Calculated formation energies of crystals that contain silicon

This section reports formation energies of 10 crystals that contain silicon, computed with PBEsol in Quantum ESPRESSO. The column of mean atomic mass is included for reference and is determined by composition alone.

\begin{tabular}{lrrr}
\hline
crystal & structure & mean atomic mass (u) & formation energy (eV/atom) \\
\hline
TiSi & zinc blende & 38.0 & 0.67 \\
Si3Pb13 & P3m1 & 173.6 & 0.44 \\
Si8SnC & R3m & 35.5 & 0.28 \\
SiSn2Pb & P-4m2 & 118.2 & 0.22 \\
W3Si5Ge & Fmm2 & 85.0 & -0.36 \\
NiRu2Si6 & Immm & 47.7 & -0.43 \\
CoNiIrSi6 & Imm2 & 53.2 & -0.54 \\
Ti2NbVSi8 & Amm2 & 38.7 & -0.55 \\
Co2NiPtSi4 & Pm & 60.5 & -0.63 \\
HfSiO4 & Cmmm & 45.1 & -3.04 \\
\hline
\end{tabular}

Sorting the crystals by formation energy gives no systematic ordering of the mean atomic mass. Of the crystals listed, TiSi has the highest formation energy, at 0.67 eV/atom, and HfSiO4 the lowest, at −3.04 eV/atom.